Computed density of states near the Fermi level, volume per atom, degree of spin polarisation near the Fermi level and maximum atomic spin moment of crystals that contain lanthanum

This entry collects density of states near the Fermi level, volume per atom, degree of spin polarisation near the Fermi level and maximum atomic spin moment of 8 crystals that contain lanthanum, each obtained with r2SCAN in VASP.

```
crystal                    DOS within 0.2 eV of the Fermi level (states/eV per atom)  volume per atom (Å³)  degree of spin polarisation (%)  max. spin moment of an atom (μB)
LaTiO3 (P3m1)                                                                    0.4                  13.2                              100                               0.9
LaSc2TiO6 (R3)                                                                   0.6                  12.6                              100                               0.8
La2AlRuO6 (P4/mmm)                                                               0.2                  11.6                               68                               0.7
LaTiAl2O6 (P-3m1)                                                                0.3                  11.6                              100                               0.9
LaMnO3 (cubic perovskite)                                                        0.1                  11.9                              100                               3.7
LaVO3 (R-3c)                                                                     0.5                  12.0                              100                               1.8
LaAl2FeO6 (P4/mmm)                                                               0.1                  10.1                               99                               4.0
La2TiCoO6 (Fm-3m)                                                                0.5                  12.0                              100                               2.7
```

- The volume per atom tends to follow the density of states near the Fermi level: a higher density of states near the Fermi level usually comes with a larger volume per atom.
- The tendency does not hold for La2AlRuO6 and LaMnO3. With a higher density of states near the Fermi level (0.2 states/eV per atom against 0.1 states/eV per atom), La2AlRuO6 still has a smaller volume per atom (11.6 Å³ against 11.9 Å³).
- The mean density of states near the Fermi level is 0.5 states/eV per atom for the 4 crystals that contain titanium and 0.2 states/eV per atom for all others.

Not every crystal listed here has necessarily been made. Some are known only from calculations, which cannot show whether synthesis is possible.